Using the unnamed code, the density and volume per atom of the 15 crystals of two elements collected in this table were computed with PBEsol. Unlike the other columns, the mean atomic mass comes from the formula alone, not from the calculations.

| crystal | structure | density (g/cm³) | mean atomic mass (u) | volume per atom (Å³) |
|---|---|---|---|---|
| Cu3Ge | Pmmn | 8.9 | 65.8 | 12.22 |
| Ge8S7 | P1 | 4.4 | 53.7 | 20.45 |
| LaP | CsCl type | 6.1 | 84.9 | 23.10 |
| Ni11Si4 | P1 | 7.8 | 50.5 | 10.81 |
| YbSe | rock salt | 8.9 | 126.0 | 23.52 |
| WF2 | rutile | 9.5 | 73.9 | 12.95 |
| HgSb | Imm2 | 8.2 | 161.2 | 32.81 |
| HfSi | rock salt | 9.2 | 103.3 | 18.57 |
| Ni3Si | Amm2 | 8.2 | 51.0 | 10.37 |
| Ta3Si | P4_2/n | 14.3 | 142.7 | 16.53 |
| VSi2 | Fddd | 4.8 | 35.7 | 12.44 |
| HCl | I4mm | 1.5 | 18.2 | 20.31 |
| MgCu2 | cubic Laves | 6.0 | 50.5 | 13.89 |
| HgTe | P3_121 | 9.1 | 164.1 | 29.86 |
| Cd2S | P3m1 | 5.9 | 85.6 | 24.27 |

Of all entries, Ni3Si has the smallest volume per atom at 10.37 Å³, whereas HgSb reaches 32.81 Å³, the largest volume per atom listed. In most cases, a larger volume per atom goes together with a higher mean atomic mass. One deviation concerns HCl and Cu3Ge, where the volume per atom is larger for HCl (20.31 Å³, compared with 12.22 Å³ for Cu3Ge) but the mean atomic mass of HCl (18.2 u) is lower than that of Cu3Ge (65.8 u). Splitting the table into the 5 crystals that contain silicon and the rest gives mean values of volume per atom of 13.74 Å³ and 21.34 Å³, respectively.